# Computed values of density, elastic constant C13, shear modulus and mean nearest-neighbour distance for crystals that contain tungsten

The table below lists the density, elastic constant C13, shear modulus and mean nearest-neighbour distance of 18 crystals that contain tungsten, as calculated with MACE-MPA-0 in MACE 0.3.16.

| crystal | structure | density (g/cm³) | C13 (GPa) | shear modulus (GPa) | mean nearest-neighbour distance (Å) |
|---|---|---|---|---|---|
| WMoSi2Ge2 | P4/mmm | 9.16 | 89.69 | 153 | 2.64 |
| WMoN2 | P3m1 | 10.79 | 127.14 | 52 | 1.98 |
| TiAl2RuW | I4mm | 8.58 | 136.64 | 90 | 2.65 |
| AlWMoC | P3m1 | 10.07 | 136.79 | 96 | 2.32 |
| Co6RuW | P-6m2 | 11.46 | 138.07 | 126 | 2.51 |
| HfWN2 | P-6 | 14.09 | 147.47 | 50 | 2.09 |
| TaW3Si8 | I4/mmm | 9.69 | 151.04 | 185 | 2.62 |
| Nb2WMo2 | I4/mmm | 11.16 | 161.31 | 86 | 2.77 |
| TaNbRu3W | P4mm | 13.37 | 169.55 | 72 | 2.70 |
| AgW3 | R-3m | 17.15 | 181.91 | 70 | 2.67 |
| Hf5WN6 | P4/mmm | 14.03 | 182.94 | 115 | 2.22 |
| TiCo2W | P4/mmm | 11.14 | 185.78 | 84 | 2.57 |
| CoWGe | P3_112 | 13.05 | 193.15 | 26 | 2.54 |
| WB2 | P6_3/mmc | 12.21 | 200.80 | 188 | 1.94 |
| TaIr2W | P4/mmm | 20.02 | 206.62 | 149 | 2.76 |
| MnW3 | R-3m | 16.54 | 208.80 | 125 | 2.70 |
| ZrWN2 | P-3m1 | 11.23 | 236.65 | 108 | 2.22 |
| W2N | P-31m | 16.84 | 250.01 | 88 | 2.12 |

The shear modulus ranges from 26 GPa for CoWGe to 188 GPa for WB2. Within this set, the density does not follow the shear modulus in any recognizable way. With shear moduli of 126 GPa and 125 GPa, Co6RuW and MnW3 are almost alike in this respect, whereas their densities, 11.46 g/cm³ and 16.54 g/cm³, are clearly apart.